# Crystals that contain aluminium: computed Poisson's ratio, Debye temperature, longitudinal speed of sound and mean nearest-neighbour distance

Here are the calculated Poisson's ratio, Debye temperature, longitudinal speed of sound and mean nearest-neighbour distance for 11 crystals that contain aluminium, obtained with HSE06 in the unnamed code.

```
crystal            Poisson's ratio  elastic Debye temperature (K)  longitudinal speed of sound (km/s)  mean nearest-neighbour distance (Å)
AlAg (WC type)               0.320                          312.2                                4.65                                2.785
AlPd3 (I4/mcm)               0.352                          323.8                                4.94                                2.550
AlPd (CsCl type)             0.342                          379.5                                5.61                                2.643
TiAlCu2 (P4/mmm)             0.241                          494.4                                6.15                                2.597
AlB2SbAs2 (P3m1)             0.201                          487.3                                6.36                                2.204
Al4Ni3Rh (P4/mmm)            0.340                          456.0                                6.37                                2.488
Al2NiCu (Heusler)            0.299                          490.6                                6.38                                2.525
Al2CoNi (Heusler)            0.227                          593.9                                6.92                                2.491
TiNbAl2 (P4/mmm)             0.255                          527.5                                7.05                                2.815
Cr2Al (I4/mmm)               0.231                          682.4                                8.05                                2.427
AlN (zinc blende)            0.245                          954.1                               10.85                                1.890
```

- In most cases, the crystal with the higher Debye temperature also has the higher longitudinal speed of sound.
- Not every pair follows the tendency. TiAlCu2 has a higher Debye temperature than Al4Ni3Rh (494.4 K against 456.0 K), yet its longitudinal speed of sound of 6.15 km/s is lower than the 6.37 km/s of Al4Ni3Rh.
- Of the crystals in the table, AlN has the highest Debye temperature, 954.1 K, and AlAg the lowest Debye temperature, 312.2 K.